Crystals that contain silicon: bulk modulus and Young's modulus

Below are 11 crystals that contain silicon. Their bulk modulus and Young's modulus were calculated with PBE. The program was VASP.

```
crystal                bulk modulus (GPa)  Young's modulus (GPa)
Mg6SiGe2 (Immm)                     51.90                    103
Si3Sn (P-4m2)                       70.03                    115
YbScSi2 (Amm2)                      74.46                    124
Pd5PtSi3 (Amm2)                    182.78                    145
Ta2SiGe (Pmmm)                     171.18                    197
Mg2SiSnN4 (I-4)                    144.40                    197
HfNiSi (half-Heusler)              154.57                    221
ZrNiRuSi2 (I-4m2)                  182.58                    237
TaSiC2 (P6_3mc)                    198.58                    251
Si4SnC5 (P3m1)                     187.71                    357
Si7GeC8 (P3m1)                     207.74                    420
```

Si7GeC8 has the highest bulk modulus, with 207.74 GPa. Mg6SiGe2 has the lowest, with 51.90 GPa. Crystals with a higher bulk modulus mostly have a higher Young's modulus as well. Compare Pd5PtSi3 with HfNiSi. Pd5PtSi3 has a bulk modulus of 182.78 GPa, HfNiSi one of 154.57 GPa. Still, Pd5PtSi3 has a lower Young's modulus, with 145 GPa against 221 GPa. Group the crystals by whether they contain carbon. There are 3 that do, with a mean bulk modulus of 198.01 GPa. The others have a mean bulk modulus of 128.99 GPa.